Here are 12 crystals of four elements with their minimum direct gaps. The values were calculated with HSE06, using VASP 6.6.1. The structures were not relaxed with the same method. That step had been done with r2SCAN+D3(BJ) beforehand. I should add that the mean atomic mass was not calculated in the runs. You get it from the formula alone.

```json
[
  {"crystal": "ScH4NF4", "structure": "I4/mcm", "mean atomic mass (u)": 13.90, "minimum direct gap (eV)": 8.22},
  {"crystal": "Na2CaH2Cl2", "structure": "P4/mmm", "mean atomic mass (u)": 22.71, "minimum direct gap (eV)": 3.85},
  {"crystal": "NaNbSe2O7", "structure": "Cmcm", "mean atomic mass (u)": 35.08, "minimum direct gap (eV)": 3.61},
  {"crystal": "CuBiTeCl2", "structure": "Cmcm", "mean atomic mass (u)": 94.21, "minimum direct gap (eV)": 2.14},
  {"crystal": "WMoSe3S", "structure": "P2_1/m", "mean atomic mass (u)": 91.46, "minimum direct gap (eV)": 1.81},
  {"crystal": "VReMo2S8", "structure": "Imm2", "mean atomic mass (u)": 57.13, "minimum direct gap (eV)": 1.81},
  {"crystal": "CuBiSeCl2", "structure": "Cmcm", "mean atomic mass (u)": 84.48, "minimum direct gap (eV)": 1.70},
  {"crystal": "Sc2CdSnO6", "structure": "P-3m1", "mean atomic mass (u)": 41.70, "minimum direct gap (eV)": 1.47},
  {"crystal": "Sc2BiSbTe6", "structure": "Pm", "mean atomic mass (u)": 118.63, "minimum direct gap (eV)": 1.19},
  {"crystal": "GaInTeSe", "structure": "R3m", "mean atomic mass (u)": 97.78, "minimum direct gap (eV)": 1.18},
  {"crystal": "WMo3Te2S6", "structure": "Imm2", "mean atomic mass (u)": 76.60, "minimum direct gap (eV)": 0.98},
  {"crystal": "BiSbTe2Se", "structure": "C2/m", "mean atomic mass (u)": 132.98, "minimum direct gap (eV)": 0.42}
]
```

The mean atomic mass and the minimum direct gap mostly move in opposite directions here, with a higher mean atomic mass usually meaning a smaller minimum direct gap. The tendency does not hold for CuBiTeCl2 and Sc2CdSnO6. Although CuBiTeCl2 has a higher mean atomic mass (94.21 u against 41.70 u), its minimum direct gap (2.14 eV) is larger than that of Sc2CdSnO6 (1.47 eV).